# Table of effective hole mass and formation energy for crystals that contain magnesium

The table lists effective hole mass and formation energy for 10 crystals that contain magnesium, calculated at the PBEsol level with VASP.

```
crystal      structure  hole mass (mₑ)  formation energy (eV/atom)
Mg4HfSiO8        F-43m            2.66                       -2.96
Mg3HfSn2O9      P4/mmm            1.63                       -1.96
Mg3Sn2O5        I4/mmm            0.85                       -1.92
MgZnGe2O4           Cm            0.79                       -1.52
Mg4CdSe2S3         R3m            0.57                       -1.17
Mg4Te2SeS         Amm2            0.44                       -1.03
Mg2SnSe3          Immm            0.20                       -0.94
CaMgInAgSe4        I-4            0.58                       -0.90
MgSn2SeS2       I4/mmm            0.15                       -0.71
Mg6AsP3           R-3m            0.50                       -0.46
```

- The formation energies span -2.96 eV/atom (Mg4HfSiO8) to -0.46 eV/atom (Mg6AsP3).
- Crystals with a larger effective hole mass mostly have a lower formation energy, though not without exception.
- The tendency does not hold for CaMgInAgSe4 and Mg4Te2SeS. With a larger effective hole mass (0.58 mₑ against 0.44 mₑ), CaMgInAgSe4 still has a higher formation energy (-0.90 eV/atom against -1.03 eV/atom).

Calculations of this kind do not show whether all of these crystals can be made. Some of them exist only on paper.